Calculated mean nearest-neighbour distance and density of states near the Fermi level for crystals of space group P4/mmm

I ran r2SCAN calculations in VASP for 8 crystals of space group P4/mmm, and the table collects the resulting mean nearest-neighbour distance and density of states near the Fermi level.

```json
[
  {"crystal": "PdRu", "mean nearest-neighbour distance (Å)": 2.688, "DOS within 0.2 eV of the Fermi level (states/eV per atom)": 1.427},
  {"crystal": "Ti2TaRu4W", "mean nearest-neighbour distance (Å)": 2.687, "DOS within 0.2 eV of the Fermi level (states/eV per atom)": 1.153},
  {"crystal": "Nb3Co2Cu", "mean nearest-neighbour distance (Å)": 2.661, "DOS within 0.2 eV of the Fermi level (states/eV per atom)": 0.944},
  {"crystal": "ZnAl6Hg", "mean nearest-neighbour distance (Å)": 2.812, "DOS within 0.2 eV of the Fermi level (states/eV per atom)": 0.336},
  {"crystal": "Zn5Ni4Ag", "mean nearest-neighbour distance (Å)": 2.510, "DOS within 0.2 eV of the Fermi level (states/eV per atom)": 0.326},
  {"crystal": "Ni3PtSi4", "mean nearest-neighbour distance (Å)": 2.457, "DOS within 0.2 eV of the Fermi level (states/eV per atom)": 0.253},
  {"crystal": "NbAlC2", "mean nearest-neighbour distance (Å)": 2.190, "DOS within 0.2 eV of the Fermi level (states/eV per atom)": 0.209},
  {"crystal": "Mg2ZnHgO4", "mean nearest-neighbour distance (Å)": 2.233, "DOS within 0.2 eV of the Fermi level (states/eV per atom)": 0.085}
]
```

At the top end of the density of states near the Fermi level column sits PdRu with 1.427 states/eV per atom. At the bottom end sits Mg2ZnHgO4 with 0.085 states/eV per atom. Crystals with a larger mean nearest-neighbour distance tend to have a higher density of states near the Fermi level as well, though this is a tendency rather than a strict rule. ZnAl6Hg and Ti2TaRu4W are a case where the trend breaks. Although ZnAl6Hg has the larger mean nearest-neighbour distance, at 2.812 Å versus 2.687 Å, its density of states near the Fermi level is lower, at 0.336 states/eV per atom versus 1.153 states/eV per atom. The 3 crystals that contain zinc have a mean density of states near the Fermi level of 0.249 states/eV per atom, while the rest average 0.797 states/eV per atom.